# Results for crystals of space group R3m: densities of states near the Fermi level

Listed here are densities of states near the Fermi level for 11 crystals of space group R3m. The values were obtained from calculations with optB86b-vdW in VASP. The geometries used here were obtained from an earlier relaxation with PBE. The mean atomic mass is derived from the chemical formula rather than from the calculations.

```
crystal     DOS within 0.2 eV of the Fermi level (states/eV per atom)  mean atomic mass (u)
Y2Ni3PCl                                                        0.506                    60
Zr4HfCN4                                                        0.317                    61
Fe3GeSn                                                         0.609                    72
Si2GeC                                                          0.226                    35
TiMo2Si2C5                                                      0.432                    36
ZnCoTeO                                                         0.513                    67
Nb4MoCN4                                                        0.462                    54
HfAlWC                                                          0.456                   100
Nb4WCN4                                                         0.439                    62
TiAlWC                                                          0.607                    68
TaAlWC                                                          0.750                   101
```

Crystals with a higher density of states near the Fermi level mostly have a higher mean atomic mass as well. One exception is given by ZnCoTeO and HfAlWC, with values of density of states near the Fermi level of 0.513 states/eV per atom and 0.456 states/eV per atom and values of mean atomic mass of 67 u and 100 u. Here the crystal with the higher density of states near the Fermi level, ZnCoTeO, has the lower mean atomic mass. The crystals Nb4MoCN4 and HfAlWC have nearly the same density of states near the Fermi level (0.462 states/eV per atom and 0.456 states/eV per atom) but clearly different values of mean atomic mass (54 u and 100 u). The density of states near the Fermi level is highest for TaAlWC and lowest for Si2GeC, with values of 0.750 states/eV per atom and 0.226 states/eV per atom respectively.